Formation energy and effective hole mass of crystals that contain gallium

Formation energy and effective hole mass of 6 crystals that contain gallium, from PBEsol calculations in the unnamed plane-wave code.

| crystal | formation energy (eV/atom) | hole mass (mₑ) |
|---|---|---|
| AlGaIn4As4P2 (P1) | -0.262 | 0.1 |
| Al2GaCd3Sb3Te3 (Cm) | -0.232 | 0.1 |
| Ga3InP4 (P3m1) | -0.325 | 0.3 |
| YGa3N4 (Cm) | -0.691 | 1.7 |
| Y2AlGa2N5 (I-4m2) | -0.958 | 2.7 |
| AlGaO3 (C2/m) | -2.474 | 4.2 |

Al2GaCd3Sb3Te3 has the highest formation energy (-0.232 eV/atom), and AlGaO3 has the lowest formation energy (-2.474 eV/atom). Crystals with a larger effective hole mass mostly have a lower formation energy.